Calculations were carried out with VASP 6.6.1 at the LDA level for 12 crystals of space group P3m1. The formation energy and volume per atom obtained are listed below.

| crystal | formation energy (eV/atom) | volume per atom (Å³) |
|---|---|---|
| TiNbVN3 | -1.667 | 9.246 |
| Hf2TiNb3N6 | -1.816 | 10.412 |
| ScAlInN3 | -1.216 | 10.469 |
| ZrHfMoN3 | -1.580 | 10.773 |
| HfMoCO | -1.213 | 10.944 |
| TiTa3C4 | -0.058 | 13.317 |
| Zn5CdS2O4 | -1.244 | 14.373 |
| CuBSe2 | 0.082 | 16.649 |
| PtSeS | -0.474 | 17.910 |
| Zn2SeS | -0.764 | 20.154 |
| Ga4B2Sb3As3 | 0.203 | 21.894 |
| GaAlSb2 | -0.118 | 28.300 |

The formation energy ranges from -1.816 eV/atom for Hf2TiNb3N6 to 0.203 eV/atom for Ga4B2Sb3As3. A higher formation energy is, in most cases, accompanied by a larger volume per atom. TiTa3C4 goes against this: its formation energy is higher than that of Zn2SeS (-0.058 eV/atom against -0.764 eV/atom), yet its volume per atom is smaller (13.317 Å³ against 20.154 Å³). When the crystals are divided according to whether they contain nitrogen, mean formation energies of -1.570 eV/atom (for the 4 that do) and -0.448 eV/atom (for the others) are found. It is known that LDA usually gives slightly smaller volumes than measured, which leads to slightly too high densities.